**Calculated densities of states near the Fermi level of crystals that contain zinc**

The table lists the calculated densities of states near the Fermi level of 13 crystals that contain zinc, obtained with PBEsol in CP2K 2026.2. Structural relaxation preceded the calculations and was done with r2SCAN. The mean atomic mass follows directly from the composition and is not a result of the calculations.

```
crystal    structure  mean atomic mass (u)  DOS within 0.2 eV of the Fermi level (states/eV per atom)
SrTiZnNi2       Amm2                    64                                                      0.850
LaMg2Zn2      I4/mmm                    64                                                      0.848
Zn4Ni3Cu      I4/mmm                    63                                                      0.388
Zn2CuPd       P4/mmm                    75                                                      0.319
Zn9Cd           Amm2                    70                                                      0.246
LiZn3       P6_3/mmc                    51                                                      0.243
LiZnAuSn       F-43m                    97                                                      0.243
MgZn2Cu       P4/mmm                    55                                                      0.221
Zn2PbN2         P2/m                    73                                                      0.212
Zn2CdCu       P4/mmm                    77                                                      0.203
ZnGeN2          Ima2                    42                                                      0.100
BaZn2As2      I4/mmm                    84                                                      0.065
Zn2CdO3       I4/mmm                    49                                                      0.052
```

The highest density of states near the Fermi level, 0.850 states/eV per atom, belongs to SrTiZnNi2, the lowest, 0.052 states/eV per atom, to Zn2CdO3. Here mean atomic mass gives no clear indication of density of states near the Fermi level. The mean atomic mass of LaMg2Zn2 (64 u) is close to that of Zn4Ni3Cu (63 u), while the density of states near the Fermi level is 0.848 states/eV per atom and 0.388 states/eV per atom respectively.